Using GPAW 26.7.0 with HSE06@PBE, the band gaps were calculated for 17 crystals of space group Pnma, and the results are collected below. The crystal structures had been relaxed beforehand with PBE+D3(BJ). Unlike the other columns, the mean atomic mass is determined by the formula alone.

| crystal | band gap (eV) | mean atomic mass (u) |
|---|---|---|
| Bi2Te3 | 0.68 | 160.2 |
| AsSI | 1.93 | 78.0 |
| BiSCl | 2.42 | 92.2 |
| BiSBr | 2.57 | 107.0 |
| H3OF | 9.04 | 7.6 |
| AsPO4 | 6.36 | 28.3 |
| SbOF | 4.18 | 52.3 |
| BiClO | 4.04 | 86.8 |
| BiSeCl | 2.33 | 107.8 |
| SbBrO | 3.08 | 72.6 |
| WTeSe | 1.17 | 130.1 |
| Bi2Se3 | 1.37 | 131.0 |
| Bi2S3 | 1.77 | 102.8 |
| BiSbS3 | 1.57 | 85.4 |
| Sb2S3 | 1.71 | 67.9 |
| BaCl2 | 6.36 | 69.4 |
| BaI2 | 4.17 | 130.4 |

Among the crystals listed, H3OF has the largest band gap (9.04 eV) and Bi2Te3 the smallest (0.68 eV). Crystals with a higher mean atomic mass tend to have a smaller band gap. BaI2 and Sb2S3 run against this tendency. The mean atomic mass of BaI2 is higher (130.4 u against 67.9 u), yet its band gap is larger (4.17 eV against 1.71 eV). Of the crystals listed, 5 contain oxygen. Their mean band gap is 5.34 eV, while that of the others is 2.34 eV. Along Bi2S3 1.77 eV, Bi2Se3 1.37 eV, Bi2Te3 0.68 eV, the band gap declines consistently as the varying element descends its group.